Elastic constant C13, bulk modulus, c-axis Drude plasma energy and c-axis product of resistivity and mean free path of crystals of three elements

The table lists the elastic constant C13, bulk modulus, c-axis Drude plasma energy and c-axis product of resistivity and mean free path of 13 crystals of three elements, as calculated with PBEsol in the unnamed code.

| crystal | structure | C13 (GPa) | bulk modulus (GPa) | c-axis Drude plasma energy (eV) | c-axis product of resistivity and mean free path (×10⁻¹⁶ Ω m²) |
|---|---|---|---|---|---|
| TaSi2C3 | P3m1 | 102.37 | 213.73 | 2.984 | 14.19 |
| LuZrN2 | R-3m | 127.29 | 229.48 | 6.431 | 10.69 |
| Al3Co2Ag | P4/mmm | 129.07 | 150.79 | 4.887 | 11.47 |
| Ti3Ru2W | P4/mmm | 144.25 | 224.00 | 5.047 | 12.24 |
| TaAl2Ru3 | P4/mmm | 145.03 | 236.76 | 4.728 | 12.66 |
| AlCu2Pt | I-4m2 | 169.39 | 186.98 | 8.322 | 6.63 |
| CoCu2Mo | P4mm | 175.55 | 207.32 | 3.532 | 20.09 |
| NiCu2Pt | P4/mmm | 185.35 | 213.55 | 5.269 | 9.00 |
| NbWC | P4/nmm | 193.26 | 295.49 | 6.451 | 7.66 |
| W2SiB | P-6m2 | 199.69 | 268.70 | 5.501 | 8.31 |
| Ta3VN2 | P3m1 | 206.90 | 275.69 | 5.480 | 11.04 |
| TaRhRu2 | P4/mmm | 238.27 | 301.91 | 7.081 | 5.85 |
| TaW2N3 | P-6m2 | 262.68 | 389.72 | 5.391 | 10.10 |

- The bulk modulus ranges from 150.79 GPa for Al3Co2Ag to 389.72 GPa for TaW2N3.
- A general tendency is observed for the elastic constant C13 and the bulk modulus to rise together.
- An exception is formed by AlCu2Pt and LuZrN2: AlCu2Pt has the higher elastic constant C13 (169.39 GPa against 127.29 GPa), yet its bulk modulus is lower (186.98 GPa against 229.48 GPa).
- CoCu2Mo and Ti3Ru2W constitute a further case that runs counter to the tendency. The elastic constant C13 is higher for CoCu2Mo, at 175.55 GPa versus 144.25 GPa, whereas the bulk modulus is lower for CoCu2Mo (207.32 GPa) than for Ti3Ru2W (224.00 GPa).
- A mean bulk modulus of 294.48 GPa is found for the 4 crystals that contain tungsten. The others average 224.02 GPa.